Calculated maximum gap near the Fermi level and outward shift of the neighbours for point defects in crystals that contain bromine

The table below lists the calculated maximum gap near the Fermi level and outward shift of the neighbours of 6 point defects in crystals that contain bromine. All values were obtained with LDA in VASP.

```
crystal    crystal structure                                                               defect  max. gap near the Fermi level (eV)  mean outward shift of neighbours (Å)
Sr4SiIBr3              P-43m                                         Sr vacancy, cell of 35 atoms                                0.22                                  0.94
RbBr                  P4/mmm  Rb vacancy, +1% biaxial strain in the (001) plane, cell of 31 atoms                                4.09                                  0.10
Li6BrCl5                P2/m                           Li vacancy (site 4 of 4), cell of 23 atoms                                6.10                                  0.05
CsPb2Br5              I4/mcm                           Br vacancy (4-fold site), cell of 31 atoms                                2.44                                 -0.03
RbKIBr                   R3m                                   Br-on-I antisite, cell of 28 atoms                                3.68                                 -0.12
MgSn2Br6               P-31m                                  Mg-on-Sn antisite, cell of 27 atoms                                1.75                                 -0.25
```

No consistent connection between maximum gap near the Fermi level and outward shift of the neighbours can be read from these values. The maximum gap near the Fermi level ranges from 0.22 eV for the Sr vacancy in Sr4SiIBr3 to 6.10 eV for the Li vacancy in Li6BrCl5.